This table holds calculated values of the minimum direct gaps for 8 crystals that contain tellurium, obtained with GLLB-SC in GPAW. The calculations start from crystal structures relaxed with r2SCAN. The formula fixes the mean atomic mass, so this column does not depend on the calculations.

| crystal | structure | minimum direct gap (eV) | mean atomic mass (u) |
|---|---|---|---|
| TlBiTe2 | R-3m | 0.97 | 167.14 |
| Pb7Te3Se3S | Cm | 1.17 | 150.16 |
| Pb6TeSe3S2 | P2 | 1.08 | 139.32 |
| ZnCd2HgTe4 | Pm | 0.80 | 125.15 |
| CdPbTeS | R3m | 1.40 | 119.82 |
| Ge4SnTe5 | Cm | 0.82 | 104.72 |
| Zn3HgTe2Se2 | Pmm2 | 0.77 | 101.23 |
| Zn4TeSe3 | P-43m | 1.91 | 78.25 |

Comparing the mean atomic mass with the minimum direct gap, we see no consistent pattern in this table. Zn4TeSe3 has the largest minimum direct gap in the table, 1.91 eV, and Zn3HgTe2Se2 has the smallest, 0.77 eV.